The minimum direct gap and ionisation energy of films that contain gallium

This table brings together 8 films that contain gallium and reports their minimum direct gap and ionisation energy, which we compute with PBE in SIESTA. All calculations start from structures that PBEsol had already relaxed.

```
crystal	crystal structure	film	minimum direct gap (eV)	ionisation energy (eV)
Ga3SbAsP(11-20)	P3m1	8.1 Å	1.328	4.77
Ga3InAs4(010)	Cm	10.2 Å	1.212	4.97
GaIn2P3(100)	I-4m2	4.0 Å	1.625	5.26
Al2GaAsP2(11-20)	P3m1	7.8 Å	1.452	5.32
LiGaSeS(100)	Pmn2_1	9.7 Å	2.259	5.59
Ga2S3(010)	Cc	9.6 Å	2.067	5.97
GaInO3(0001)	R-3	18.8 Å	1.785	6.17
AlGaO3(0001)	R-3	17.7 Å	3.854	6.62
```

The table shows a tendency for the ionisation energy to increase along with the minimum direct gap. LiGaSeS(100) and GaInO3(0001) run against this trend: LiGaSeS(100) has the larger minimum direct gap (2.259 eV against 1.785 eV), yet its ionisation energy is lower, 5.59 eV against 6.17 eV. The ionisation energy ranges from 4.77 eV for Ga3SbAsP(11-20) to 6.62 eV for AlGaO3(0001). A mean ionisation energy of 5.02 eV characterizes the 3 crystals that contain arsenic, while the remaining crystals average 5.92 eV.